## Density and volume per atom of crystals of three elements, computed values

For 15 crystals of three elements, the density and volume per atom given here were obtained from PBEsol calculations carried out with VASP 6.6.1. The column of mean atomic masses is taken from the formulas and does not come from the calculations.

```
crystal,mean atomic mass (u),density (g/cm³),volume per atom (Å³)
NaScTe2 (P1),80.79,5.08,26.42
Mg2BeS3 (P-6m2),25.63,2.54,16.77
BaRh2As2 (I4/mmm),98.60,7.87,20.81
WSnO5 (P4/mmm),54.65,9.07,10.01
LiNbO3 (R3c),29.57,4.68,10.48
Mg2BeN2 (P-3m1),17.13,2.86,9.93
Zn2PCl (R-3m),49.30,4.63,17.69
NaScSe2 (P2_1/m),56.47,4.16,22.55
CaMgF4 (P4/mmm),23.40,3.34,11.64
MgPb2Se3 (P-3m1),112.60,7.27,25.73
ZrSnO4 (P-4m2),45.66,6.68,11.35
Be3WN4 (Cmmm),33.36,7.06,7.85
SmScO3 (Pnma),48.66,6.46,12.50
TlAgS2 (P-4m2),94.09,6.27,24.91
B2BiSb3 (Immm),99.31,7.82,21.10
```

At one end of the range stands WSnO5, whose density of 9.07 g/cm³ is the highest in the table, and at the other end Mg2BeS3, with 2.54 g/cm³. There is a general tendency for the density to be higher in crystals whose mean atomic mass is higher.

NaScSe2 and Be3WN4 go against this: NaScSe2 has the higher mean atomic mass of the two (56.47 u against 33.36 u), yet its density is lower (4.16 g/cm³ against 7.06 g/cm³). The atoms of NaScSe2 take up more room than those of Be3WN4, 22.55 Å³ per atom compared with 7.85 Å³, and this is why NaScSe2 is the less dense crystal although its atoms are heavier. Density is simply mean atomic mass divided by volume per atom. Taken separately, the 4 crystals that contain magnesium average 4.00 g/cm³ in density, and the rest average 6.34 g/cm³.